The table lists the maximum shift of a host atom, defect formation energy and density of states near the Fermi level of 10 point defects in crystals that contain titanium. All values were calculated with PBEsol in VASP.

```
crystal     crystal structure                                             defect  max. shift of a host atom (Å)  defect formation energy (eV)  DOS within 0.4 eV of the Fermi level (states/eV per atom)
ZrHfTiN3                 Imm2                       Zr vacancy, cell of 29 atoms                          0.131                         3.088                                                      0.311
TiTaAl6                P4/mmm                       Ta vacancy, cell of 31 atoms                          0.132                         1.737                                                      0.322
Zr3HfTi2N6              P-3m1         Zr vacancy (site 1 of 2), cell of 47 atoms                          0.101                         3.147                                                      0.328
HfTi5N6                 P-3m1         Ti vacancy (site 3 of 3), cell of 47 atoms                          0.087                         3.685                                                      0.359
TiNbSi4                  Amm2                Nb-on-Ti antisite, cell of 30 atoms                          0.042                         0.590                                                      0.413
TiFe                CsCl type                       Fe vacancy, cell of 31 atoms                          0.058                         0.919                                                      0.433
Ti2Mo2C3                  R3m  Mo-on-Ti antisite (site 2 of 2), cell of 28 atoms                          0.028                         0.904                                                      0.494
TiIrSi2                Pmc2_1                       Ti vacancy, cell of 31 atoms                          0.214                         1.448                                                      0.541
TiSi                     Cmmm                   H interstitial, cell of 33 atoms                          0.304                         0.612                                                      0.577
Ti2N                 P4_2/mnm                       Ti vacancy, cell of 23 atoms                          0.101                         4.078                                                      0.612
```

The defect formation energies and the maximum shifts of a host atom of these crystals appear unrelated. Split the table into the 3 crystals that contain silicon and the others. The mean maximum shift of a host atom is 0.187 Å in the first group. It is 0.091 Å in the second. The maximum shift of a host atom ranges from 0.028 Å for the Mo-on-Ti antisite in Ti2Mo2C3 to 0.304 Å for the H interstitial in TiSi.